**Table of volumes per atom: crystals that contain hydrogen**

VASP 6.6.1 calculations with PBE gave the volumes per atom of the 19 crystals that contain hydrogen set out in the table. The mean atomic mass is not a calculated result. It follows directly from the formula.

| crystal | volume per atom (Å³) | mean atomic mass (u) |
|---|---|---|
| Li3H2 (Pm-3m) | 10.9 | 4.6 |
| GaH6 (Pm-3m) | 13.7 | 10.8 |
| TiH4 (P6/mmm) | 6.6 | 10.4 |
| W4HS8 (P1) | 20.2 | 76.4 |
| Hf3H (P6_322) | 17.2 | 134.1 |
| Zn3H2 (R-3m) | 13.3 | 39.6 |
| PtH (NiAs type) | 9.2 | 98.0 |
| ZnH2 (Cmmm) | 9.0 | 22.5 |
| TlH2 (I4/mmm) | 17.3 | 68.8 |
| Hf2H (R-3m) | 16.3 | 119.3 |
| SiH8N2F6 (Fm-3m) | 8.5 | 10.5 |
| Tl3H2 (R-3m) | 22.0 | 123.0 |
| ScH3 (P6_3/mmc) | 7.5 | 12.0 |
| CdH (NiAs type) | 13.6 | 56.7 |
| NaH3 (R-3m) | 11.1 | 6.5 |
| Rb16H (Pm) | 82.2 | 80.5 |
| LiH5 (Cmmm) | 5.6 | 2.0 |
| Hg2H3F (R-3m) | 15.1 | 70.5 |
| TmOsH (P-3m1) | 14.3 | 120.1 |

The largest volume per atom in the table belongs to Rb16H (82.2 Å³), and the smallest to LiH5 (5.6 Å³). Volume per atom and mean atomic mass broadly go together here: a larger volume per atom usually comes with a higher mean atomic mass.

GaH6 goes against this: its volume per atom is larger than that of PtH (13.7 Å³ against 9.2 Å³), yet its mean atomic mass is lower (10.8 u against 98.0 u). Volume per atom hardly separates Hf3H from TlH2 (17.2 Å³ and 17.3 Å³), whereas mean atomic mass does so clearly (134.1 u and 68.8 u).